## Table of outward shift of the neighbours, maximum shift of a host atom and defect formation energy, point defects in crystals that contain magnesium

The table lists outward shift of the neighbours, maximum shift of a host atom and defect formation energy for 7 point defects in crystals that contain magnesium, calculated with PBEsol in GPAW.

```json
[
  {"crystal": "MgZn3O4", "crystal structure": "P3m1", "defect": "Zn vacancy (site 3 of 3), cell of 31 atoms", "mean outward shift of neighbours (Å)": 0.158, "max. shift of a host atom (Å)": 0.187, "defect formation energy (eV)": 5.7},
  {"crystal": "MgAl2Se2S2", "crystal structure": "I4_1md", "defect": "Al vacancy, cell of 27 atoms", "mean outward shift of neighbours (Å)": 0.105, "max. shift of a host atom (Å)": 0.308, "defect formation energy (eV)": 5.3},
  {"crystal": "MgZn2BeS4", "crystal structure": "R3m", "defect": "S vacancy (next to 3 Be and 1 Mg), cell of 31 atoms", "mean outward shift of neighbours (Å)": -0.001, "max. shift of a host atom (Å)": 0.576, "defect formation energy (eV)": 4.6},
  {"crystal": "MgCdF4", "crystal structure": "P4/mmm", "defect": "Cd-on-Mg antisite, cell of 24 atoms", "mean outward shift of neighbours (Å)": 0.102, "max. shift of a host atom (Å)": 0.104, "defect formation energy (eV)": 3.7},
  {"crystal": "MgFe2O4", "crystal structure": "I4_1/amd", "defect": "Fe-on-Mg antisite, cell of 28 atoms", "mean outward shift of neighbours (Å)": -0.082, "max. shift of a host atom (Å)": 0.114, "defect formation energy (eV)": 2.9},
  {"crystal": "MgCuP", "crystal structure": "Pnma", "defect": "P-on-Cu antisite, cell of 24 atoms", "mean outward shift of neighbours (Å)": 0.131, "max. shift of a host atom (Å)": 0.522, "defect formation energy (eV)": 2.4},
  {"crystal": "Li3Mg3Hg2", "crystal structure": "P-6m2", "defect": "Li vacancy, cell of 23 atoms", "mean outward shift of neighbours (Å)": -0.035, "max. shift of a host atom (Å)": 0.205, "defect formation energy (eV)": 0.9}
]
```

The table gives no clear connection between outward shift of the neighbours and maximum shift of a host atom. Maximum shift of a host atom is largest for the S vacancy in MgZn2BeS4, at 0.576 Å, and smallest for the Cd-on-Mg antisite in MgCdF4, at 0.104 Å.